Below are the calculated Debye temperature, bulk modulus and Poisson's ratio of 14 crystals that contain aluminium. The calculations used MACE-MPA-0 as implemented in MACE. The mean atomic mass in the table comes from the formula of each crystal rather than from the calculations.

| crystal | structure | elastic Debye temperature (K) | bulk modulus (GPa) | Poisson's ratio | mean atomic mass (u) |
|---|---|---|---|---|---|
| Y2ScAlO6 | P4/mmm | 671.3 | 172 | 0.2469 | 34.6 |
| LuScAl2O6 | R3 | 595.8 | 188 | 0.2944 | 37.0 |
| La2AlFeO6 | Fm-3m | 563.9 | 161 | 0.2487 | 45.7 |
| Al3BiO6 | R3 | 559.5 | 171 | 0.2898 | 38.6 |
| Al3B3SbP2N3 | P31m | 548.2 | 101 | 0.2686 | 28.3 |
| Ti3NbAl12 | Im-3m | 538.7 | 118 | 0.2786 | 35.0 |
| AlGaFe2Co4 | P4/nmm | 515.4 | 214 | 0.3027 | 55.5 |
| Zn3Al2SnO8 | Cm | 501.0 | 164 | 0.3388 | 35.5 |
| TiAlCu | I4mm | 479.6 | 128 | 0.2813 | 46.1 |
| Al2CdSO3 | R-3m | 447.5 | 141 | 0.3556 | 35.2 |
| Ti3AlCo4 | Im-3m | 433.3 | 165 | 0.3357 | 50.8 |
| Al6As3PN2 | P31m | 406.9 | 95 | 0.3353 | 37.1 |
| Al2InP2N | Pm | 404.0 | 92 | 0.3202 | 40.8 |
| AlGa2SbN2 | Cm | 260.2 | 43 | 0.2949 | 52.7 |

The highest Poisson's ratio in the table belongs to Al2CdSO3 (0.3556), the lowest to Y2ScAlO6 (0.2469). There is a general tendency for a higher Debye temperature to go with a lower Poisson's ratio. The comparison of Zn3Al2SnO8 with AlGa2SbN2 runs against the tendency: the Debye temperature of Zn3Al2SnO8 is higher (501.0 K against 260.2 K), whereas its Poisson's ratio is higher (0.3388 against 0.2949).